**Calculated values of mean nearest-neighbour distance and surface energy for a set of films with (100) faces**

Each row below is one of 11 films with (100) faces, with its mean nearest-neighbour distance and surface energy as calculated by SevenNet using SevenNet-l3i5.

| crystal | crystal structure | film | mean nearest-neighbour distance (Å) | surface energy (J/m²) |
|---|---|---|---|---|
| CoSbS(100) | Pmn2_1 | 3.6 Å | 2.294 | 0.68 |
| FeNi3(100) | Pmmn | 6.0 Å | 2.452 | 2.16 |
| HfO2(100) | Pca2_1 | 7.9 Å | 2.003 | 1.09 |
| Pb5Se4S(100) | Immm | 6.5 Å | 2.963 | 0.49 |
| TiSi(100) | Cmmm | 10.9 Å | 2.632 | 1.40 |
| TiMoSi2(100) | Pmn2_1 | 7.9 Å | 2.466 | 1.58 |
| Ni2SiGe(100) | Pmn2_1 | 6.8 Å | 2.290 | 1.43 |
| SiGeO4(100) | Pmn2_1 | 7.0 Å | 1.776 | 2.11 |
| KLaHf2O6(100) | I-42m | 11.4 Å | 2.134 | 0.99 |
| Sr2TiSnO6(100) | I4/m | 11.3 Å | 2.065 | 0.98 |
| MnCdS2(100) | Pmn2_1 | 8.2 Å | 2.398 | 0.32 |

The mean nearest-neighbour distance does not follow the surface energy in any obvious pattern within this set. Of all entries, SiGeO4(100) has the smallest mean nearest-neighbour distance and Pb5Se4S(100) the largest, at 1.776 Å and 2.963 Å respectively.